Work function, mean nearest-neighbour distance and density of states near the Fermi level of films with (100) faces that contain tungsten

We calculated the work function, mean nearest-neighbour distance and density of states near the Fermi level of 14 films with (100) faces that contain tungsten with PBEsol. The calculations were run in the unnamed plane-wave code. The results are in the table.

<table>
<tr><th>crystal</th><th>crystal structure</th><th>film</th><th>work function (eV)</th><th>mean nearest-neighbour distance (Å)</th><th>DOS within 0.2 eV of the Fermi level (states/eV per atom)</th></tr>
<tr><td>Ta8W(100)</td><td>I4/mmm</td><td>14.7 Å</td><td>3.9</td><td>2.75</td><td>0.9</td></tr>
<tr><td>Ta3NbW(100)</td><td>–</td><td>7 Å, Nb at the surface</td><td>4.0</td><td>2.69</td><td>1.0</td></tr>
<tr><td>Ti2Ta3W5(100)</td><td>–</td><td>8 Å, Ti at the surface</td><td>3.8</td><td>2.66</td><td>1.2</td></tr>
<tr><td>NbW8(100)</td><td>–</td><td>10 Å, W at the surface</td><td>4.4</td><td>2.64</td><td>0.7</td></tr>
<tr><td>WMo8(100)</td><td>I4/mmm</td><td>9.4 Å</td><td>4.0</td><td>2.63</td><td>1.0</td></tr>
<tr><td>TiW(100)</td><td>Cmmm</td><td>7.8 Å</td><td>3.8</td><td>2.62</td><td>1.2</td></tr>
<tr><td>TaWMo(100)</td><td>Fmm2</td><td>7.9 Å</td><td>4.2</td><td>2.60</td><td>1.0</td></tr>
<tr><td>NbW2Mo3(100)</td><td>C2/m</td><td>4.7 Å</td><td>4.2</td><td>2.60</td><td>1.4</td></tr>
<tr><td>PdPtW(100)</td><td>Imm2</td><td>5.5 Å</td><td>5.0</td><td>2.55</td><td>0.5</td></tr>
<tr><td>W2MoSi4Ge2(100)</td><td>Fmm2</td><td>6.9 Å</td><td>4.4</td><td>2.55</td><td>0.7</td></tr>
<tr><td>WSiGe(100)</td><td>I4mm</td><td>4.9 Å</td><td>4.8</td><td>2.51</td><td>0.5</td></tr>
<tr><td>W3Si4Ge2(100)</td><td>C2/m</td><td>11.9 Å</td><td>4.8</td><td>2.51</td><td>0.4</td></tr>
<tr><td>Nb3W3S2O10(100)</td><td>–</td><td>10 Å, S at the surface</td><td>4.9</td><td>2.03</td><td>0.5</td></tr>
<tr><td>NbWO4(100)</td><td>Cmmm</td><td>10.5 Å</td><td>4.6</td><td>1.95</td><td>0.5</td></tr>
</table>

The mean work function is 4.0 eV for the 4 crystals that contain tantalum. It is 4.5 eV for the other crystals. There is a trend in the table. Crystals with a higher density of states near the Fermi level tend to have a smaller work function. Compare NbW2Mo3(100) with Ta8W(100). The density of states near the Fermi level is higher for NbW2Mo3(100) (1.4 states/eV per atom) than for Ta8W(100) (0.9 states/eV per atom). But the work function of NbW2Mo3(100) (4.2 eV) is larger than that of Ta8W(100) (3.9 eV).